# A table of Poisson's ratio and density for crystals that contain caesium

Below are the Poisson's ratio and density of 14 crystals that contain caesium. They come from CHGNet 0.3.0 calculations in the chgnet package.

```
crystal            structure  Poisson's ratio  density (g/cm³)
Cs2AuPtF6              Fm-3m             0.48            6.499
CsGeI3      cubic perovskite             0.41            4.468
CsGeBr3     cubic perovskite             0.37            4.210
CsRbGeF6               F-43m             0.35            3.702
CsRbSiF6               F-43m             0.35            3.478
CsMnF3      cubic perovskite             0.35            4.849
CsGeCl3     cubic perovskite             0.35            3.374
Cs2SnF6                P-3m1             0.34            4.360
CsSnF3      cubic perovskite             0.33            4.736
CsGaRu2O6             P4/mmm             0.33            6.179
Cs3ScV2O8              P-3m1             0.32            4.242
Cs2KScV2O8              P3m1             0.32            3.814
CsGaTc2O6             P4/mmm             0.31            6.037
CsYWMoO8                P3m1             0.27            3.813
```

Poisson's ratio and density vary without a clear pattern across the table.